Survey of crystals of space group P6_3/mmc that contain tellurium: band gap, maximum zone-centre phonon frequency without LO shift and minimum optical phonon frequency

For 6 crystals of space group P6_3/mmc that contain tellurium, the band gap, maximum zone-centre phonon frequency without LO shift and minimum optical phonon frequency were calculated with PBEsol, using GPAW. The table collects the results.

| crystal | band gap (eV) | max. phonon at Γ, no LO shift (cm⁻¹) | min. optical phonon at Γ (cm⁻¹) |
|---|---|---|---|
| RbYTe2 | 1.20 | 190.2 | 29.9 |
| RbBiTe2 | 0.99 | 137.2 | 22.7 |
| PbTe | 0.98 | 106.3 | 23.6 |
| LiAuTe | 0.00 | 201.6 | −68.4 |
| KLiTe2 | 0.00 | 196.2 | −37.7 |
| GaInTe3 | 0.00 | 214.9 | −98.8 |

The band gap and the minimum optical phonon frequency tend to rise together: a larger band gap usually comes with a higher minimum optical phonon frequency. RbBiTe2 and PbTe go against the tendency. With 0.99 eV against 0.98 eV, the band gap of RbBiTe2 is larger, while its minimum optical phonon frequency, 22.7 cm⁻¹, is lower than that of PbTe, 23.6 cm⁻¹. Phonon frequencies below zero in the table are imaginary frequencies. Their presence means the structure cannot be stable in this form.